The table lists change in volume per atom and distance to the site's neighbours for 15 point defects in crystals that contain arsenic. All values were calculated with PET-OMat-S in UPET.

| crystal | crystal structure | defect | change in volume (%) | mean distance to neighbours (Å) |
|---|---|---|---|---|
| Al3Ga4SbAs6 | I-4m2 | 8.33% C | −4.6 | 2.05 |
| Al6As5P | P3m1 | Be-doped, cell of 36 atoms | −1.4 | 2.30 |
| Al4Ga2As5P | P3m1 | 6.25% Be | −1.2 | 2.30 |
| Mg4AsBr3Cl2 | P-62m | S-doped, cell of 30 atoms | 0.2 | 2.38 |
| Al2AsP | P-4m2 | Si-doped, cell of 32 atoms | 0.3 | 2.43 |
| ZnGeAsP | R3m | 14.3% Al | 0.5 | 2.43 |
| NaLiSn4As4 | P2/m | Ga-doped, cell of 30 atoms | 0.1 | 2.46 |
| In2AsN | P-4m2 | Si-doped, cell of 32 atoms | −0.2 | 2.59 |
| Ga3AlAs4 | Cm | 25% Se | 4.8 | 2.60 |
| Al2Ga2SbAs3 | Pmm2 | Se-doped, cell of 32 atoms | −1.0 | 2.60 |
| GaIn5As4P2 | Pm | Sn-doped, cell of 24 atoms | 0.7 | 2.65 |
| GaIn3As2P2 | R3m | Se-doped, cell of 32 atoms | 0.8 | 2.71 |
| In4As3P | R3m | Se-doped, cell of 32 atoms | 0.7 | 2.78 |
| Al8SbAs7 | C2 | Pb-doped, cell of 32 atoms | 2.1 | 2.80 |
| In4Sb3As | P3m1 | Sn-doped, cell of 32 atoms | 0.5 | 2.84 |

Where the distance to the site's neighbours is larger, the change in volume per atom is mostly larger too. An exception: Sn-doped In4Sb3As has a larger distance to the site's neighbours than Ga3AlAs4 with 25% Se (2.84 Å against 2.60 Å), yet its change in volume per atom of 0.5 % is smaller than the 4.8 % of Ga3AlAs4 with 25% Se. Another case is Se-doped Al2Ga2SbAs3 compared with Si-doped Al2AsP. Se-doped Al2Ga2SbAs3 has the larger distance to the site's neighbours of the two, 2.60 Å, while Si-doped Al2AsP has 2.43 Å. However, the change in volume per atom of Se-doped Al2Ga2SbAs3 is −1.0 %, which is smaller than the value for Si-doped Al2AsP, 0.3 %. With 2.59 Å and 2.60 Å, the distances to the site's neighbours of Si-doped In2AsN and Ga3AlAs4 with 25% Se nearly match. Their changes in volume per atom, −0.2 % and 4.8 %, do not. Ga3AlAs4 with 25% Se and Al3Ga4SbAs6 with 8.33% C mark the two ends of the change in volume per atom range. The value is 4.8 % for Ga3AlAs4 with 25% Se and −4.6 % for Al3Ga4SbAs6 with 8.33% C.